Crystals that contain manganese compared by maximum atomic spin moment and volume per atom

Below are 8 crystals that contain manganese. Their maximum atomic spin moment and volume per atom were calculated using PBEsol as implemented in VASP.

| crystal | structure | max. spin moment of an atom (μB) | volume per atom (Å³) |
|---|---|---|---|
| MnO2 | Pnnm | 2.4 | 9.0 |
| MnFe4Ni8PdPt2 | Fmm2 | 3.2 | 11.7 |
| Nb2Mn2O7 | C2/m | 4.4 | 13.8 |
| Hf2MnCo | Heusler | 0.2 | 14.9 |
| Mn3Se2 | P4mm | 2.5 | 15.1 |
| LuMn6Sn6 | P6/mmm | 2.3 | 16.8 |
| Mn2TeS | R-3m | 3.7 | 18.0 |
| MnSe2 | Pnma | 2.4 | 18.7 |

The volume per atom ranges from 9.0 Å³ for MnO2 to 18.7 Å³ for MnSe2. The values give no clear sign that maximum atomic spin moment and volume per atom are connected in this set.